Longitudinal speed of sound and shear modulus for a set of crystals of space group R3

This table gives longitudinal speed of sound and shear modulus for 16 crystals of space group R3. None of these values are measured. They come from MACE-MPA-0 calculations carried out in MACE 0.3.16.

| crystal | longitudinal speed of sound (km/s) | shear modulus (GPa) |
|---|---|---|
| AlCuSn2O6 | 6.362 | 65 |
| ScRu2BiO6 | 5.455 | 37 |
| Gd3GaO6 | 4.992 | 47 |
| InCuSn2O6 | 5.114 | 46 |
| In5BN6 | 5.311 | 52 |
| GaIn6As7 | 3.951 | 22 |
| BaSrLaRuO6 | 5.311 | 40 |
| ScCuSn2O6 | 5.920 | 56 |
| Ti3InO6 | 6.723 | 55 |
| GaCuSn2O6 | 5.747 | 51 |
| Li4Ta3NbO12 | 5.734 | 76 |
| Sc2Al5InO12 | 8.511 | 102 |
| Ir8Si7Ge | 5.452 | 105 |
| LiPb2BiO6 | 3.872 | 38 |
| Li4TaNbVBiO12 | 5.242 | 43 |
| TaWMoN3 | 7.065 | 183 |

Crystals with a higher longitudinal speed of sound mostly have a higher shear modulus as well, though this is a tendency and not a strict rule. The trend does not hold for ScRu2BiO6 and Gd3GaO6. The longitudinal speed of sound is 5.455 km/s for ScRu2BiO6 and 4.992 km/s for Gd3GaO6, while the shear modulus is 37 GPa and 47 GPa respectively, so the shear modulus of ScRu2BiO6 is lower. The longitudinal speed of sound is highest for Sc2Al5InO12 (8.511 km/s) and lowest for LiPb2BiO6 (3.872 km/s). With longitudinal speeds of sound of 5.455 km/s and 5.452 km/s, ScRu2BiO6 and Ir8Si7Ge are hardly different in this respect. Their shear moduli, 37 GPa and 105 GPa, are clearly apart. Calculations of this kind do not tell us whether all of these crystals can actually be made, and some of them exist only on paper.